The table below lists the band gap, ionisation energy and electron affinity of 12 films with (10-10) faces, all calculated with PBEsol in SIESTA 5.4.2. Structures: relaxed earlier with PBE, then used as they were.

```
crystal            crystal structure                    film  band gap (eV)  ionisation energy (eV)  electron affinity (eV)
Rb2SnF6(10-10)                 P-3m1                  16.1 Å          4.906                    7.14                   2.229
BN(10-10)                   wurtzite                  15.5 Å          3.777                    6.51                   2.732
ScAl3O6(10-10)                 P-3m1                   8.2 Å          3.107                    6.36                   3.256
SiC(10-10)                    P6_3mc         5.4 Å, H-capped          3.084                    5.12                   2.031
SiGe(10-10)                     R-3m         4.6 Å, H-capped          1.999                    5.05                   3.051
CdTe(10-10)                   P3_221                   5.3 Å          1.060                    5.12                   4.060
ScAlN2(10-10)                   R-3m                   5.3 Å          0.751                    4.48                   3.725
Sc2AlN3(10-10)                     –  8 Å, Sc at the surface          0.717                    3.72                   2.999
Sn2PbS3(10-10)                 P-3m1                   3.6 Å          0.464                    4.44                   3.971
Y2Sc4Al3N9(10-10)                  –   8 Å, Y at the surface          0.405                    2.84                   2.432
NbGaC2(10-10)                 P6_3mc                  14.9 Å          0.275                    3.40                   3.129
Mg2CdO3(10-10)                 P-3m1                   5.4 Å          0.195                    2.52                   2.327
```

The electron affinity runs from 2.031 eV for SiC(10-10) up to 4.060 eV for CdTe(10-10). Band gap and electron affinity don't follow each other in any obvious way here. Look at ScAl3O6(10-10) and SiC(10-10): band gap of 3.107 eV and 3.084 eV, nearly equal, electron affinity of 3.256 eV and 2.031 eV, clearly not.